This table collects the minimum direct gaps of 12 crystals of three elements. The values come from vdW-DF-cx calculations carried out in SIESTA. The geometries come from an earlier relaxation with r2SCAN. The column of mean atomic mass derives from composition alone.

| crystal | structure | mean atomic mass (u) | minimum direct gap (eV) |
|---|---|---|---|
| TlPbBr3 | Pnma | 130 | 2.8 |
| NaMnBi | P4/nmm | 96 | 0.6 |
| HfPbO3 | P6_3/mmc | 87 | 3.0 |
| KAgO | I4/mmm | 54 | 1.7 |
| NaAgO | I4/mmm | 49 | 1.5 |
| LuVO4 | I4_1/amd | 48 | 2.9 |
| MgSnO3 | R32 | 38 | 2.4 |
| Al3InN4 | Cm | 31 | 2.4 |
| Sc4AlN5 | Immm | 28 | 0.8 |
| YAl3O6 | C2/m | 27 | 4.7 |
| Si3GeO8 | Fmm2 | 24 | 5.1 |
| B3P2N | Imm2 | 18 | 1.1 |

The data give no clear trend of minimum direct gap with mean atomic mass. At the two ends of the range in minimum direct gap stand Si3GeO8, with 5.1 eV, and NaMnBi, with 0.6 eV. Averaged over the 7 crystals that contain oxygen, the minimum direct gap is 3.0 eV. The remaining crystals average 1.5 eV.